Calculated Fermi velocity and mean nearest-neighbour distance for crystals of space group P3m1

We calculate the Fermi velocity and mean nearest-neighbour distance of 15 crystals of space group P3m1 with PBE in Quantum ESPRESSO and collect the values in the table below. We obtain the mean atomic mass from the formula, not from the calculations.

<table>
<tr><th>crystal</th><th>mean atomic mass (u)</th><th>mean Fermi velocity (×10⁵ m/s)</th><th>mean nearest-neighbour distance (Å)</th></tr>
<tr><td>TaWMo</td><td>153.58</td><td>7.13</td><td>2.767</td></tr>
<tr><td>TaGe2Sn</td><td>111.23</td><td>3.13</td><td>2.575</td></tr>
<tr><td>FeCoPt</td><td>103.29</td><td>2.67</td><td>2.512</td></tr>
<tr><td>TaWCO</td><td>98.20</td><td>1.99</td><td>2.047</td></tr>
<tr><td>Ta2CN</td><td>96.98</td><td>3.57</td><td>2.044</td></tr>
<tr><td>AlCuPt</td><td>95.20</td><td>6.92</td><td>2.566</td></tr>
<tr><td>NiPdTeSe</td><td>92.92</td><td>4.26</td><td>2.615</td></tr>
<tr><td>CuSbSe2</td><td>85.81</td><td>4.11</td><td>2.517</td></tr>
<tr><td>SiSn2C</td><td>69.38</td><td>3.46</td><td>2.335</td></tr>
<tr><td>TaVN2</td><td>64.98</td><td>2.53</td><td>1.908</td></tr>
<tr><td>ZnGeAsN</td><td>56.73</td><td>4.16</td><td>2.141</td></tr>
<tr><td>NbCrN2</td><td>43.23</td><td>3.38</td><td>1.930</td></tr>
<tr><td>TiNbCN</td><td>41.70</td><td>2.41</td><td>2.208</td></tr>
<tr><td>ZnCoO2</td><td>39.08</td><td>1.00</td><td>1.983</td></tr>
<tr><td>BeNiO2</td><td>24.93</td><td>1.19</td><td>1.725</td></tr>
</table>

A larger mean nearest-neighbour distance tends to go with a higher mean atomic mass. NiPdTeSe and FeCoPt go against this tendency: NiPdTeSe has the larger mean nearest-neighbour distance (2.615 Å against 2.512 Å), yet its mean atomic mass is lower (92.92 u against 103.29 u). The mean nearest-neighbour distance peaks at 2.767 Å for TaWMo and bottoms out at 1.725 Å for BeNiO2.